**Band gaps for a set of crystals of three elements**

This table covers 11 crystals of three elements. The columns give band gaps, calculated with PBEsol using CP2K 2026.2. These calculations start from structures already relaxed with PBE. The mean atomic mass is not a result of the calculations. It follows from the formula. Band gaps calculated with PBEsol are usually smaller than measured ones.

| crystal | structure | band gap (eV) | mean atomic mass (u) |
|---|---|---|---|
| ZrAg3B2 | P6/mmm | 0.000 | 73 |
| AlCuPt2 | P4/mmm | 0.000 | 120 |
| IrBC | P6_3mc | 0.000 | 72 |
| CoCuRu2 | P-6m2 | 0.000 | 81 |
| Ag6SnBi | Pmm2 | 0.000 | 122 |
| InAuS3 | C2/c | 0.460 | 82 |
| MgCd2Se3 | P6_3mc | 0.810 | 81 |
| TiSi2N4 | Cc | 1.739 | 23 |
| BiVO4 | I4_1/a | 2.072 | 54 |
| MgSiO3 | C2/m | 4.305 | 20 |
| ZrHf3O8 | Amm2 | 4.340 | 63 |

Averaged over the 3 crystals that contain oxygen, the band gap is 3.572 eV. The remaining crystals give 0.376 eV. As a tendency, a higher mean atomic mass goes with a smaller band gap. InAuS3 and ZrAg3B2 go against the tendency. The mean atomic mass is higher for InAuS3, at 82 u against 73 u. Its band gap is still larger, at 0.460 eV against 0.000 eV.